## Results for crystals of space group I4mm that contain nitrogen: lattice parameter c, band gap, mean nearest-neighbour distance and density

Below are 7 crystals of space group I4mm that contain nitrogen. Their lattice parameter c, band gap, mean nearest-neighbour distance and density come from calculations with LDA, run in CP2K.

| crystal | c (Å) | band gap (eV) | mean nearest-neighbour distance (Å) | density (g/cm³) |
|---|---|---|---|---|
| YScBN3 | 11.815 | 0.00 | 1.657 | 4.57 |
| ScAlGaN3 | 12.503 | 0.64 | 2.015 | 5.33 |
| ZrAlMoN3 | 12.933 | 0.00 | 2.045 | 7.16 |
| YAlInN3 | 13.186 | 0.89 | 2.075 | 6.40 |
| YScAlN3 | 13.267 | 0.17 | 2.043 | 4.94 |
| YScInN3 | 13.905 | 0.48 | 2.238 | 6.45 |
| YScGaN3 | 13.915 | 0.52 | 2.114 | 5.79 |

On the whole, a higher density goes with a larger mean nearest-neighbour distance in this table. A few crystals may not follow this. Not every pair fits. Compare ZrAlMoN3 (density 7.16 g/cm³, mean nearest-neighbour distance 2.045 Å) with YScGaN3 (density 5.79 g/cm³, mean nearest-neighbour distance 2.114 Å). The density is higher for ZrAlMoN3, and yet the mean nearest-neighbour distance is smaller. Consider the series YScBN3 4.57 g/cm³, YScAlN3 4.94 g/cm³, YScGaN3 5.79 g/cm³, YScInN3 6.45 g/cm³. Only one element changes, moving down a group, and the density increases every time.